# Calculated formation energy and volume per atom for crystals of space group P-4m2

For 12 crystals of space group P-4m2, the formation energy and volume per atom were computed at the LDA level with GPAW 26.7.0. The values are given in the table.

| crystal | formation energy (eV/atom) | volume per atom (Å³) |
|---|---|---|
| LaTaO4 | -3.2823 | 11.973 |
| LaNbO4 | -3.2006 | 11.972 |
| Ba2Sr4SnPbO2 | -1.6224 | 27.509 |
| Mg3HgS4 | -1.2056 | 22.509 |
| CsRbMgSe2 | -0.8732 | 32.948 |
| Al2SbP | -0.3180 | 23.913 |
| Hg2SeS | -0.2476 | 26.320 |
| NiCu3As2 | -0.0698 | 12.980 |
| TiSiC2 | -0.0110 | 11.399 |
| SiGeSn2 | 0.0819 | 26.917 |
| CdGeBi2 | 0.1636 | 26.490 |
| GaBSb2 | 0.2602 | 22.114 |

Within this set of crystals, the formation energy showed no clear dependence on the volume per atom. Among these crystals, the volume per atom was largest for CsRbMgSe2, with 32.948 Å³, and smallest for TiSiC2, with 11.399 Å³.